Calculated band gap and effective hole mass of crystals that contain strontium

This report covers 7 crystals that contain strontium. Their band gap and effective hole mass were obtained from PW91 calculations carried out in SIESTA and are given in the following table. Before the present calculations, PBE had been used to relax the crystal structures. The mean atomic mass is included for reference. It is obtained from the formula and does not depend on the calculations.

```
crystal      structure  mean atomic mass (u)  band gap (eV)  hole mass (mₑ)
SrSnBi2O6          R32                  72.0           0.70           0.326
SrLi4Se2Br2     P4/mmm                  48.1           2.73           0.859
SrIn2S4           Cccm                  63.6           2.22           0.885
Sr2TiSnO6         P4/m                  43.8           2.23           1.148
Sr2HfSnO6         P4/m                  56.8           3.05           1.171
Sr2ZrSnO6         P4/m                  48.1           2.86           1.176
Sr3Zr2HfO9       P-3m1                  51.2           3.34           1.268
```

On the whole, band gap and effective hole mass move in the same direction across the table, although individual crystals depart from this. This does not hold for SrLi4Se2Br2 and SrIn2S4. The band gap is 2.73 eV for SrLi4Se2Br2 and 2.22 eV for SrIn2S4, while the effective hole mass is 0.859 mₑ and 0.885 mₑ, so the effective hole mass of SrLi4Se2Br2 is smaller.